The effective electron mass, minimum direct gap and effective hole mass shown here were obtained from rev-vdW-DF2 calculations in CP2K 2026.2 for 7 crystals of three elements. The crystal structures used here had been relaxed beforehand with r2SCAN+D3(BJ). The mean atomic mass in the table was not a result of the calculations but followed directly from the formula of each crystal.

```json
[
  {"crystal": "Si2H2O3 (R-3)", "mean atomic mass (u)": 15.2, "electron mass (mₑ)": 1.18, "minimum direct gap (eV)": 6.342, "hole mass (mₑ)": 5.98},
  {"crystal": "Ge2H2O3 (R-3)", "mean atomic mass (u)": 27.9, "electron mass (mₑ)": 0.91, "minimum direct gap (eV)": 4.634, "hole mass (mₑ)": 2.44},
  {"crystal": "Sn2SeS3 (P3m1)", "mean atomic mass (u)": 68.8, "electron mass (mₑ)": 0.35, "minimum direct gap (eV)": 1.143, "hole mass (mₑ)": 0.47},
  {"crystal": "Mo2TeS3 (Cm)", "mean atomic mass (u)": 69.3, "electron mass (mₑ)": 0.62, "minimum direct gap (eV)": 1.327, "hole mass (mₑ)": 0.96},
  {"crystal": "HfSeS (P2_1/m)", "mean atomic mass (u)": 96.5, "electron mass (mₑ)": 0.74, "minimum direct gap (eV)": 0.935, "hole mass (mₑ)": 0.30},
  {"crystal": "MoTeSe (P6_3mc)", "mean atomic mass (u)": 100.8, "electron mass (mₑ)": 0.54, "minimum direct gap (eV)": 1.233, "hole mass (mₑ)": 1.12},
  {"crystal": "Hf2Se3S (P3m1)", "mean atomic mass (u)": 104.3, "electron mass (mₑ)": 0.50, "minimum direct gap (eV)": 1.283, "hole mass (mₑ)": 0.26}
]
```

Crystals with a larger effective hole mass tended to have a lower mean atomic mass. The trend was broken by MoTeSe and Sn2SeS3: although the effective hole mass of MoTeSe (1.12 mₑ) was larger than that of Sn2SeS3 (0.47 mₑ), its mean atomic mass (100.8 u) was higher than that of Sn2SeS3 (68.8 u). Si2H2O3 had the largest effective hole mass of all the crystals, 5.98 mₑ, whereas the effective hole mass of Hf2Se3S was the smallest, 0.26 mₑ.